### The mean nearest-neighbour distance, formation energy and density of crystals that contain niobium

We calculated the mean nearest-neighbour distance, formation energy and density of 7 crystals that contain niobium using PW91 as implemented in Quantum ESPRESSO 7.5. The table below collects the values. The mean atomic mass in the table was not a result of the calculations. It followed directly from the chemical formula.

| crystal | structure | mean nearest-neighbour distance (Å) | formation energy (eV/atom) | mean atomic mass (u) | density (g/cm³) |
|---|---|---|---|---|---|
| ZrHfNbN3 | P3m1 | 2.24 | -1.5370 | 67 | 9.68 |
| Nb3Bi | Pm-3n | 2.76 | 0.0278 | 122 | 10.46 |
| Nb3Sb | Pm-3n | 2.72 | -0.2712 | 100 | 8.97 |
| NbN | rock salt | 2.21 | -1.0281 | 53 | 8.22 |
| HfNb2CN2 | P-3m1 | 2.22 | -1.1732 | 67 | 9.87 |
| NbMoN2 | P-3m1 | 2.20 | -0.7556 | 54 | 8.60 |
| Nb6BiSb | Pm-3 | 2.72 | -0.1185 | 111 | 9.73 |

Where the mean atomic mass was higher, the formation energy was usually higher too. The tendency did not hold for ZrHfNbN3 and NbN. Although ZrHfNbN3 had the higher mean atomic mass, 67 u against 53 u, its formation energy was lower (-1.5370 eV/atom against -1.0281 eV/atom). Among these crystals, Nb3Bi had the highest formation energy, at 0.0278 eV/atom, and ZrHfNbN3 the lowest, at -1.5370 eV/atom. Averaged over the 4 crystals that contain nitrogen, the formation energy came to -1.1235 eV/atom. For the others it was -0.1206 eV/atom.